Calculated minimum direct gap and lattice parameter a of crystals of space group P-4m2 that contain tin

The table lists 9 crystals of space group P-4m2 that contain tin with their minimum direct gap and lattice parameter a. All values were calculated with LAK in VASP.

```
crystal   minimum direct gap (eV)  a (Å)
SiGeSn2                       0.3   4.37
SiGe2Sn                       0.4   4.18
Si2GeSn                       0.8   4.13
Si7Ge8Sn                      0.8   4.02
Si7Sn                         0.9   3.96
Si3Sn                         1.0   4.06
ZnSnP2                        1.2   4.05
GeSnC2                        2.0   3.43
HfSnO4                        3.0   3.57
```

Crystals with a larger minimum direct gap mostly have a smaller lattice parameter a. There are exceptions. Compare Si3Sn and Si7Ge8Sn: minimum direct gap 1.0 eV and 0.8 eV, lattice parameter a 4.06 Å and 4.02 Å. Here the crystal with the larger minimum direct gap has the larger lattice parameter a, against the trend.

Group the crystals that contain silicon. There are 6 of them, with a mean minimum direct gap of 0.7 eV. The others average 2.1 eV. HfSnO4 has the largest minimum direct gap in the table, 3.0 eV. SiGeSn2 has the smallest, 0.3 eV.